### Oxygen vacancies: outward shift of the neighbours and maximum shift of a host atom

Here are 17 oxygen vacancies. We calculated their outward shift of the neighbours and maximum shift of a host atom with MACE-MPA-0, using MACE.

```
crystal    crystal structure                                                                defect  mean outward shift of neighbours (Å)  max. shift of a host atom (Å)
ZrHf3O8                 Pmm2                             O vacancy (site 2 of 6), cell of 23 atoms                                 0.089                          0.162
Ga2O3                   C2/m                             O vacancy (site 2 of 3), cell of 29 atoms                                 0.007                          0.331
MgRh2O4               spinel                                           O vacancy, cell of 27 atoms                                −0.103                          0.209
SiGeSn2O8               Cmm2                             O vacancy (site 3 of 4), cell of 23 atoms                                 0.004                          0.363
BaSrHf2O6             P4/mmm                             O vacancy (site 1 of 2), cell of 29 atoms                                 0.072                          0.180
WMoO6                 P4/nmm                             O vacancy (next to 1 W), cell of 31 atoms                                 0.461                          0.461
MnIn2FeO6              P-6m2                            O vacancy (next to 3 Fe), cell of 29 atoms                                 0.138                          0.138
Zn3GaInO6                R3m                             O vacancy (site 2 of 6), cell of 32 atoms                                −0.101                          0.303
CaTeO4                I4_1/a                                           O vacancy, cell of 23 atoms                                −0.123                          0.322
CsRbO           half-Heusler  O vacancy, −0.5% biaxial strain in the (001) plane, cell of 23 atoms                                 0.133                          0.536
Zn2Sn3O8              P6_3mc                            O vacancy (next to 3 Sn), cell of 25 atoms                                −0.027                          0.066
Sc2ZnO4                  R3m                            O vacancy (next to 3 Sc), cell of 27 atoms                                −0.048                          0.064
SiO2                    Imma                             O vacancy (site 2 of 3), cell of 35 atoms                                −0.312                          0.320
Si2N2O                Cmc2_1                                           O vacancy, cell of 39 atoms                                −0.233                          0.244
HfTi3O8                   Cm                             O vacancy (site 3 of 8), cell of 35 atoms                                 0.184                          0.239
BeO                 P4_2/mnm                                           O vacancy, cell of 31 atoms                                 0.175                          0.225
Li2CuO2                 Immm                                           O vacancy, cell of 24 atoms                                 0.053                          0.258
```

In this set of crystals, the maximum shift of a host atom and the outward shift of the neighbours don't show a clear connection.